Calculated values of the ionisation energy, electron affinity, minimum direct gap and surface energy follow for 7 films that contain oxygen. The method is r2SCAN, and the program is the unnamed code.

| crystal | crystal structure | film | ionisation energy (eV) | electron affinity (eV) | minimum direct gap (eV) | surface energy (J/m²) |
|---|---|---|---|---|---|---|
| ThZrTiO6(010) | Cm | 3.9 Å | 6.99 | 2.78 | 4.201 | 0.933 |
| RbReO4(001) | I4_1/a | 16.2 Å | 7.85 | 3.13 | 4.717 | 0.181 |
| Mg2ZnCdO4(11-20) | P3m1 | 5.0 Å | 5.70 | 3.59 | 2.135 | 1.206 |
| GaHO2(010) | Pnma | 7.4 Å | 6.92 | 3.69 | 3.223 | 1.461 |
| Li3AlGa2O6(010) | Cm | 9.2 Å | 6.24 | 3.76 | 2.481 | 0.891 |
| SrSnO3(001) | Pnma | 11.4 Å | 6.24 | 4.32 | 1.918 | 1.412 |
| SnO2(101) | rutile | 5.3 Å | 7.58 | 6.14 | 1.443 | 1.628 |

In the table, SnO2(101) has the highest surface energy, at 1.628 J/m², and RbReO4(001) has the lowest surface energy, at 0.181 J/m². A higher surface energy generally goes with a smaller minimum direct gap. GaHO2(010) and Mg2ZnCdO4(11-20) run against this tendency. GaHO2(010) has the higher surface energy, 1.461 J/m² against 1.206 J/m², but its minimum direct gap, 3.223 eV, is larger than the 2.135 eV of Mg2ZnCdO4(11-20).